For this report I calculated the density of states near the Fermi level and maximum atomic spin moment of 14 point defects in crystals that contain cobalt, using WC in SIESTA 5.4.2, and the results are gathered in the table below. The geometries come from an earlier relaxation with PBEsol.

```
crystal     crystal structure                                      defect  DOS within 0.4 eV of the Fermi level (states/eV per atom)  max. spin moment of an atom (μB)
CsCoCl3              P6_3/mmc                  Fe-doped, cell of 30 atoms                                                      0.639                               3.6
FeCoNiPd                 Pmmm                                      25% Cu                                                      0.746                               3.0
Fe2Co3Cu3               P-4m2                                    16.7% Ni                                                      0.790                               2.7
Fe4CoNiPt2               Amm2                                    12.5% Ga                                                      0.982                               2.7
Sr2Co2O5               P4/mmm                                        5% N                                                      0.559                               2.2
CoNiPt                   I4mm         Pt-on-Ni antisite, cell of 27 atoms                                                      1.127                               1.8
Co5Pd                      Cm  Co vacancy (site 4 of 5), cell of 35 atoms                                                      0.972                               1.8
CoNiCu                   P3m1                                    11.1% Li                                                      1.038                               1.6
Co5Cu                   P-62m                                      25% Ni                                                      0.878                               1.6
Co4Cu3                   P3m1                                    12.5% Ni                                                      0.769                               1.6
CoCu5                    R-3m                Co vacancy, cell of 23 atoms                                                      0.702                               1.5
Ti5In2CoN2             I4/mmm                                       5% Zr                                                      0.947                               0.7
CoPtO2                   R-3m                  Ag-doped, cell of 28 atoms                                                      0.441                               0.4
CoWSi4                 P4/mmm           Co interstitial, cell of 25 atoms                                                      0.364                               0.0
```

The density of states near the Fermi level ranges from 0.364 states/eV per atom for the Co interstitial in CoWSi4 up to 1.127 states/eV per atom for the Pt-on-Ni antisite in CoNiPt. In this table there is no clear relationship between the maximum atomic spin moment and the density of states near the Fermi level. Averaged over the 4 crystals that contain nickel, the density of states near the Fermi level is 0.973 states/eV per atom, compared with 0.706 states/eV per atom for the rest.